## Table of minimum direct gap and effective hole mass: crystals of three elements

The table lists minimum direct gap and effective hole mass for 9 crystals of three elements, calculated with r2SCAN+D4 in the unnamed code. The structures used here were relaxed with r2SCAN in advance.

| crystal | structure | minimum direct gap (eV) | hole mass (mₑ) |
|---|---|---|---|
| Ga5As4P | Cm | 1.209 | 0.1 |
| Al4GaAs5 | Cm | 2.209 | 0.2 |
| Al5As4P | Cm | 2.294 | 0.3 |
| Cd2SeS | R3m | 1.176 | 0.3 |
| Zn2SeS | R3m | 2.059 | 0.4 |
| BeCd2Se3 | Cc | 1.777 | 0.4 |
| BiBrO | Pnma | 3.307 | 1.1 |
| MgZnO2 | P3m1 | 3.002 | 1.3 |
| Mg5Zn2O7 | C2/m | 4.476 | 2.1 |

The minimum direct gap is mostly larger where the effective hole mass is larger. Against this tendency, the effective hole mass of Zn2SeS exceeds that of Al5As4P (0.4 mₑ against 0.3 mₑ), while its minimum direct gap is smaller: 2.059 eV against 2.294 eV. Of all entries, Mg5Zn2O7 has the largest effective hole mass (2.1 mₑ) and Ga5As4P the smallest (0.1 mₑ). Averaged over the 3 crystals that contain oxygen, the effective hole mass is 1.5 mₑ. Over the remaining crystals it is 0.3 mₑ.